This page collects the volume per atom and shear modulus of 15 crystals that contain bismuth, as calculated with PET-OMat-S+D3(BJ) in UPET 0.3.1. The column for mean atomic mass is derived from the formula alone and is not a calculated result.

| crystal | structure | volume per atom (Å³) | mean atomic mass (u) | shear modulus (GPa) |
|---|---|---|---|---|
| Bi4TeSe3S2 | Cm | 28.361 | 126.46 | 18.2 |
| BiSbSe3 | Cm | 27.382 | 113.53 | 19.7 |
| InBiSb6Te12 | Pm | 31.781 | 129.28 | 15.6 |
| InBi2SbTe6 | Pm | 32.065 | 142.01 | 16.3 |
| BiSb3Te6 | R-3m | 32.538 | 133.99 | 15.7 |
| InBi3Te3Se3 | R3m | 30.047 | 136.15 | 12.3 |
| Bi3Sb5 | R3m | 32.126 | 154.47 | 19.4 |
| NbBiBr8 | C2/m | 32.510 | 94.11 | 6.0 |
| BiSbTe3 | R3m | 32.885 | 142.71 | 17.3 |
| AlInBiAs | R3m | 30.291 | 106.43 | 23.4 |
| Bi3Te2S | P-3m1 | 31.461 | 152.37 | 15.5 |
| AlInBi2 | P-4m2 | 35.307 | 139.94 | 16.9 |
| BiSb3Te3Se3 | Pm | 29.505 | 119.40 | 19.5 |
| LiInBi8Te14 | P2/m | 32.246 | 149.17 | 19.1 |
| InBi3S6 | R-3m | 24.635 | 93.41 | 14.8 |

There is no clear trend linking the shear modulus to the volume per atom in this set. Of all the entries, AlInBiAs comes out with the highest shear modulus (23.4 GPa) and NbBiBr8 with the lowest shear modulus (6.0 GPa).